This table holds calculated density and mean nearest-neighbour distance for 13 crystals that contain tin. The method was PET-MAD-S 1.6, run in UPET 0.3.1. Unlike the other values, the mean atomic mass is simply worked out from the formula.

```
crystal           density (g/cm³)  mean nearest-neighbour distance (Å)  mean atomic mass (u)
Sn2Sb2Te5 (Cm)                6.1                               2.9653                 124.3
Mn2WSn (Heusler)             12.4                               2.6201                 103.1
Si7Sn (R3m)                   3.0                               2.3785                  39.4
ZnCu2SnSeS3 (P1)              4.9                               2.3340                  60.8
Ge3Sn5 (Cm)                   5.2                               2.6377                 101.4
CoCuAgSn (Pmm2)               9.7                               2.6304                  87.3
Sn3Sb4 (P6_3/m)               5.1                               2.8633                 120.5
SnPb2S3 (I4/mmm)              6.7                               2.9356                 104.9
Si3Sn3N8 (P-6)                5.0                               1.8181                  39.5
Si14GeSn (P-42m)              2.9                               2.3809                  36.5
SnGeSiC (R3m)                 5.2                               2.0906                  57.9
GeSn4Te4Se (R3m)              6.1                               2.9813                 113.7
MgIn2SnAs4 (P1)               5.0                               2.6148                  84.0
```

On the whole, a crystal with a higher density also has a higher mean atomic mass. This is a tendency, not a law. Compare CoCuAgSn and Sn3Sb4. CoCuAgSn has the higher density, 9.7 g/cm³ against 5.1 g/cm³. But its mean atomic mass, 87.3 u, is lower than the 120.5 u of Sn3Sb4.

Why is Sn3Sb4 less dense than CoCuAgSn, despite heavier atoms? Each atom takes up 39.382 Å³, against 14.977 Å³. The extra room outweighs the extra mass. Density is mass per atom divided by volume per atom. Mn2WSn and Sn2Sb2Te5 also break the pattern. Mn2WSn has the higher density, at 12.4 g/cm³ against 6.1 g/cm³. Yet its mean atomic mass is lower: 103.1 u against 124.3 u. Compare Sn2Sb2Te5 with Mn2WSn. The first has heavier atoms but the lower density. The whole reason is the room they take up: 33.956 Å³ per atom, against 13.847 Å³. Density is mean atomic mass over volume per atom. Take the averages. The 4 crystals that contain silicon come to 4.0 g/cm³ in density, and the rest to 6.8 g/cm³. The density ranges from 2.9 g/cm³ for Si14GeSn to 12.4 g/cm³ for Mn2WSn. With 5.1 g/cm³ and 5.2 g/cm³, Sn3Sb4 and SnGeSiC are nearly level in density. In mean atomic mass they differ clearly: 120.5 u against 57.9 u.

Whether each crystal can be made is not shown by these calculations. Some exist only on paper.